### Calculated distance to the site's neighbours and density of states near the Fermi level of gold-doped crystals

Here we look at 8 gold-doped crystals. For each of them the table gives the distance to the site's neighbours and density of states near the Fermi level, calculated with PBE in VASP 6.6.1.

```
crystal   crystal structure                                                               defect  mean distance to neighbours (Å)  DOS within 0.4 eV of the Fermi level (states/eV per atom)
CoNi2Si6              P-3m1                                           Au-doped, cell of 36 atoms                            2.519                                                        0.3
MgIn3Pt2                R3m                                           Au-doped, cell of 24 atoms                            2.844                                                        0.4
Al4CuRh                I422                                           Au-doped, cell of 24 atoms                            2.658                                                        0.4
Ta                      bcc                                           Au-doped, cell of 32 atoms                            2.902                                                        1.2
AlCu6Ir              P4/mmm                                           Au-doped, cell of 32 atoms                            2.661                                                        0.4
InAg                WC type                                           Au-doped, cell of 36 atoms                            3.146                                                        0.3
MgAg                 P4/mmm  Au-doped, +1.5% biaxial strain in the (001) plane, cell of 32 atoms                            3.084                                                        0.3
SrPt2           cubic Laves                                           Au-doped, cell of 24 atoms                            2.824                                                        0.6
```

No clear connection between the density of states near the Fermi level and the distance to the site's neighbours can be seen among the crystals listed. The distance to the site's neighbours ranges from 2.519 Å for Au-doped CoNi2Si6 to 3.146 Å for Au-doped InAg.